For 6 films that contain sulfur, the ionisation energy, electron affinity and band gap were calculated with vdW-DF-C09 in SIESTA 5.4.2. The results are given below. The crystal structures were relaxed with PBEsol before these calculations.

```
crystal	crystal structure	film	ionisation energy (eV)	electron affinity (eV)	band gap (eV)
KCSN(010)	Pbcm	9.9 Å	5.783	1.6	4.210
RbInS2(110)	I-42d	10.4 Å	4.974	2.8	2.133
CdPbSeS(11-20)	R3m	6.1 Å	5.239	3.2	2.084
Pb5Te2Se2S(11-20)	R3m	4.4 Å	4.814	3.4	1.444
MgZn4Se4S(11-20)	R3m	8.0 Å	6.007	3.6	2.421
CuAgS(100)	Cmcm	7.8 Å	5.590	4.0	1.566
```

The largest and smallest values of band gap are found for KCSN(010) (4.210 eV) and Pb5Te2Se2S(11-20) (1.444 eV) respectively. Ranked by band gap, the crystals largely follow the same ranking in ionisation energy, but the match is not exact. One exception is RbInS2(110) compared with CuAgS(100). Its band gap of 2.133 eV exceeds the 1.566 eV of CuAgS(100), while its ionisation energy of 4.974 eV is lower than the 5.590 eV of CuAgS(100).